# Table of change in volume per atom and distance to the site's neighbours: point defects in crystals that contain lead

This memo covers 11 point defects in crystals that contain lead. Their change in volume per atom and distance to the site's neighbours were calculated with VASP using PBEsol, and the results are tabulated below.

```
crystal     crystal structure                                           defect  change in volume (%)  mean distance to neighbours (Å)
Ba5Al5Pb                P-6m2                       In-doped, cell of 33 atoms                  0.67                           2.8258
Pt3Pb              Cu3Au type                       Cd-doped, cell of 32 atoms                 -0.87                           2.8379
Ca3PbO                  Pm-3m                        F-doped, cell of 35 atoms                  1.00                           2.5102
Ba2TiPbO6               Fm-3m                       In-doped, cell of 40 atoms                 -0.20                           2.1745
NbCoPb                   Imm2  12.5% Fe, +3% biaxial strain in the (110) plane                  0.05                           2.6136
Li2HfPbSe4               Pmm2                       Sb-doped, cell of 32 atoms                 -1.90                           2.7230
HfTiPb2O6                 R3m                                           25% Ag                 -2.96                           2.2418
Pb3SeS2                  P2/m                        P-doped, cell of 24 atoms                 -2.00                           2.8805
Ca2Sn3Pb3               P-4m2                                            25% Y                 -0.95                           3.3509
BaHf2PbO6                Pmm2                                          4.17% N                  0.58                           2.1508
Ag5Pb2O6                P-31m                       Cu-doped, cell of 26 atoms                 -1.66                           1.9541
```

In this table there is no clear relationship between change in volume per atom and distance to the site's neighbours. Splitting the table, the 5 crystals that contain oxygen give a mean distance to the site's neighbours of 2.2063 Å and the others 2.8720 Å.